**Calculated effective hole mass and band gap of crystals that contain indium**

For each of 10 crystals that contain indium, the table lists the effective hole mass and band gap. These are computed values, obtained with r2SCAN+D4 as implemented in VASP. All structures come from a preceding relaxation carried out with PBE+D3(BJ).

```
crystal	structure	hole mass (mₑ)	band gap (eV)
In4TeSeS2	P3m1	0.327	0.43
GaIn3Se4	Pm	0.200	0.73
In4Se3S	Pmn2_1	0.238	0.89
In2SeS	P-3m1	0.251	0.94
Ga5InTe6	Cm	0.307	1.02
AlGa3In4Se4S4	Pm	0.338	1.19
GaInS2	R3m	0.357	1.38
GaInS2	P-6m2	0.406	1.42
Al3GaIn4Se4S4	Pm	0.392	1.48
AlInSeS	Pm	0.419	1.53
```

In most cases, the crystals with a larger effective hole mass are also those with a larger band gap. One exception is In4TeSeS2. Its effective hole mass is larger than that of In4Se3S (0.327 mₑ against 0.238 mₑ), and still its band gap, at 0.43 eV, is smaller than that of In4Se3S, at 0.89 eV. Of the crystals in the table, AlInSeS has the largest band gap (1.53 eV) and In4TeSeS2 the smallest (0.43 eV). If we separate the 3 crystals that contain aluminium from the rest, their mean band gap is 1.40 eV, against 0.97 eV for the rest.